Computed Young's modulus, volume per atom and bulk modulus of crystals of space group Cc

For 9 crystals of space group Cc, the Young's modulus, volume per atom and bulk modulus were obtained from PBE calculations carried out in the unnamed code, and the results are compiled below. The mean atomic mass is not a calculated result but follows directly from the chemical formula.

| crystal | Young's modulus (GPa) | volume per atom (Å³) | bulk modulus (GPa) | mean atomic mass (u) |
|---|---|---|---|---|
| Ge2SiN4 | 287.5 | 10.98 | 205.3 | 32.77 |
| Ge2SnN4 | 180.0 | 12.86 | 137.7 | 45.71 |
| YAlGaN3 | 174.0 | 13.09 | 154.7 | 37.94 |
| ScAlInN3 | 164.8 | 13.50 | 148.4 | 38.13 |
| YScAlN3 | 140.4 | 13.90 | 140.6 | 33.81 |
| Ga2Te2S | 34.4 | 30.40 | 25.4 | 85.34 |
| Ga2Te3 | 35.2 | 33.20 | 20.4 | 104.45 |
| BaPI | 24.4 | 36.78 | 26.5 | 98.40 |
| Cs3La3Si2Br4 | 17.8 | 41.99 | 17.2 | 99.27 |

The highest bulk modulus is found for Ge2SiN4 (205.3 GPa), the lowest for Cs3La3Si2Br4 (17.2 GPa). In most cases, the mean atomic mass is lower where the bulk modulus is higher. An exception is provided by YAlGaN3 and YScAlN3: YAlGaN3 has the higher bulk modulus (154.7 GPa against 140.6 GPa), yet its mean atomic mass is higher (37.94 u against 33.81 u). The mean bulk modulus is 157.3 GPa for the 5 members that contain nitrogen and 22.4 GPa for the remainder of the set. The volumes calculated with PBE are expected to be somewhat larger than in experiment, which makes the densities slightly too low. Calculations of this kind do not indicate whether all of the listed crystals can be prepared, and some have been proposed only in theory.